The table lists surface energy, ionisation energy and minimum direct gap for 6 films with (010) faces. All values were calculated with PBE in CP2K.

```
crystal,crystal structure,film,surface energy (J/m²),ionisation energy (eV),minimum direct gap (eV)
ZrGeO4(010),Cmmm,16.9 Å,1.01,7.24,0.83
LaTaO4(010),Cmc2_1,22.5 Å,0.69,6.08,3.54
Zn2CdO3(010),Imm2,20.4 Å,0.82,6.07,0.51
Li3Zn2SbO6(010),C2/m,13.7 Å,0.93,5.73,2.27
AlGa4As5(010),Cm,4.1 Å,0.47,5.18,1.82
HfO2(010),P2_1/c,10.3 Å,2.47,3.66,1.95
```

For minimum direct gap, the top value is 3.54 eV, for LaTaO4(010). The bottom value is 0.51 eV, for Zn2CdO3(010). No clear trend connects minimum direct gap with ionisation energy for these crystals.